**Crystals of space group Cmcm and their volume per atom and band gap**

We calculated the volume per atom and band gap of 13 crystals of space group Cmcm at the LAK level with VASP. The values are listed in the table below. Unlike the other columns, the mean atomic mass is obtained from the formula alone and not from the calculations.

```
crystal	volume per atom (Å³)	band gap (eV)	mean atomic mass (u)
CsPbI3	48.16	2.898	144.2
WSiGe	14.40	0.000	94.9
BiPSe4	32.81	0.892	92.6
BiPS4	27.28	1.699	61.4
MgHf2O5	13.28	5.426	57.7
CaIrO3	11.74	0.000	56.1
MoB	10.57	0.000	53.4
BiPO4	13.58	4.413	50.7
MgZr2O5	13.70	4.978	35.8
TiSi2	14.30	0.000	34.7
SrCaTi2O6	11.87	2.588	31.9
MgTi2O5	11.59	3.306	25.0
Li4GeO4	9.74	4.984	18.3
```

- There is a broad tendency for the mean atomic mass to increase with the volume per atom: entries with a larger volume per atom mostly show a higher mean atomic mass.
- The trend does not hold for TiSi2 and CaIrO3. The volume per atom is larger for TiSi2 (14.30 Å³) than for CaIrO3 (11.74 Å³), but the mean atomic mass of TiSi2, 34.7 u, is lower than the 56.1 u of CaIrO3.
- The values of volume per atom span the interval between 9.74 Å³, for Li4GeO4, and 48.16 Å³, for CsPbI3.